### Crystals that contain niobium: mean nearest-neighbour distance and formation energy

We ran r2SCAN in VASP on 9 crystals that contain niobium. What came out is the mean nearest-neighbour distance and formation energy you see in the table. The mean atomic mass is here for reference. It's fixed by the formula, not computed. Keep this in mind: some of these crystals exist only on paper. Calculations of this kind do not show which ones can be made.

```
crystal    structure  mean atomic mass (u)  mean nearest-neighbour distance (Å)  formation energy (eV/atom)
Nb6AsC5        P-31m                  57.7                                 2.26                     −0.4040
Hf2Nb3N5        R-3m                  70.6                                 2.21                     −1.5116
Nb2CrMoN2       P4mm                  60.3                                 2.13                     −0.8806
ZrNbV2N4      P4/mmm                  42.8                                 2.16                     −1.3903
TaNb3C2N2         Pm                  64.0                                 2.23                     −0.8534
NbVO5         Pmn2_1                  32.0                                 1.77                     −2.6929
HfNbSiC          R3m                  77.9                                 2.35                     −0.6145
TaNbBi2           Cm                 173.0                                 2.87                      0.4096
ZrTi2NbB8       Cmmm                  30.5                                 1.98                     −0.9987
```

Which crystal has the largest mean nearest-neighbour distance? That's TaNbBi2, at 2.87 Å. The smallest belongs to NbVO5, at 1.77 Å. Now compare the mean nearest-neighbour distance with the mean atomic mass. A larger mean nearest-neighbour distance mostly comes with a higher mean atomic mass. The trend isn't perfect. Compare Nb6AsC5 with Hf2Nb3N5. Mean nearest-neighbour distance: 2.26 Å and 2.21 Å. Mean atomic mass: 57.7 u and 70.6 u. So Nb6AsC5 has the larger mean nearest-neighbour distance, but its mean atomic mass is lower.